Band gap and ionisation energy for a set of sheets that contain selenium

For 8 sheets that contain selenium, band gap and ionisation energy were calculated with r2SCAN+rVV10 using the unnamed code. The results are given below. All structures were first relaxed with PBE+D3(BJ) and then used as input.

| crystal | form | band gap (eV) | ionisation energy (eV) |
|---|---|---|---|
| Ga3Te2Se | 2 layers | 1.61 | 5.275 |
| Sb2Se3 | single layer | 1.04 | 5.356 |
| BiSbTe2Se | single layer | 1.12 | 5.447 |
| InSe | 3 layers | 1.15 | 5.769 |
| Ga3SeS2 | 3 layers | 1.97 | 5.848 |
| Zr3HfSe8 | single layer | 0.68 | 5.868 |
| Hf4Se3S5 | 3 layers | 1.02 | 6.223 |
| Re3Se4Cl | 2 layers | 1.26 | 6.571 |

No clear relation between ionisation energy and band gap is seen in this table. With almost equal ionisation energy values, 5.848 eV for Ga3SeS2 and 5.868 eV for Zr3HfSe8, the two differ clearly in band gap: 1.97 eV against 0.68 eV. The ionisation energy ranges from 5.275 eV for Ga3Te2Se to 6.571 eV for Re3Se4Cl.